Calculated effective hole mass, mean nearest-neighbour distance, band gap and effective electron mass of crystals that contain sodium

The following entries cover 12 crystals that contain sodium. Their effective hole mass, mean nearest-neighbour distance, band gap and effective electron mass are calculated values, obtained with rSCAN in GPAW.

```
crystal,hole mass (mₑ),mean nearest-neighbour distance (Å),band gap (eV),electron mass (mₑ)
NaCl (rock salt),1.35,2.7968,5.9,0.4
Na2TeBr6 (Fm-3m),1.41,2.9315,2.0,0.4
Na2PdC2 (P-3m1),0.77,1.9473,1.0,0.2
Na2Zn3Te4 (P-43m),0.31,2.7781,1.4,0.1
Na2BrCl (P4/mmm),1.14,2.8885,5.3,0.4
Na4BrCl3 (Pm-3m),1.23,2.8452,5.6,0.4
NaLiS (half-Heusler),0.95,2.6753,3.7,0.3
NaAgBrCl (R3m),1.25,2.8220,2.8,0.3
NaBr (rock salt),1.04,2.9722,4.9,0.3
Na3Sb (P6_3/mmc),0.31,3.1270,0.8,0.1
NaAgIBr (R3m),0.88,2.9760,2.5,0.3
Na4Br3Cl (Pm-3m),1.10,2.9327,5.1,0.3
```

Among the entries, 7 crystals contain bromine. Their mean effective hole mass is 1.15 mₑ, while that of the others is 0.74 mₑ. As a rule, though not without exceptions, the crystals whose effective hole mass is larger also have the larger effective electron mass. One exception is NaAgBrCl: its effective hole mass of 1.25 mₑ is larger than the 1.14 mₑ of Na2BrCl, but its effective electron mass, 0.3 mₑ, is smaller than that of Na2BrCl, 0.4 mₑ.